### Survey of electron affinity and band gap in sheets that contain iodine

Calculations with PBE+D3 in Quantum ESPRESSO gave the electron affinity and band gap of the 6 sheets that contain iodine shown below. Relaxation of the structures was done separately, with PBE+D3(BJ), before the present calculations.

| crystal | form | electron affinity (eV) | band gap (eV) |
|---|---|---|---|
| CdGeI4 | 3 layers | 3.968 | 1.856 |
| BiSbI6 | 2 layers | 3.920 | 2.215 |
| CdI2 | 3 layers | 3.947 | 2.282 |
| BiI3 | 2 layers | 3.925 | 2.453 |
| MgPb3I8 | 2 layers | 3.573 | 2.524 |
| LaIO | 2 layers | 3.118 | 3.344 |

A larger band gap generally goes with a smaller electron affinity. An exception is CdI2. With a larger band gap than BiSbI6 (2.282 eV and 2.215 eV), it has the larger electron affinity (3.947 eV and 3.920 eV).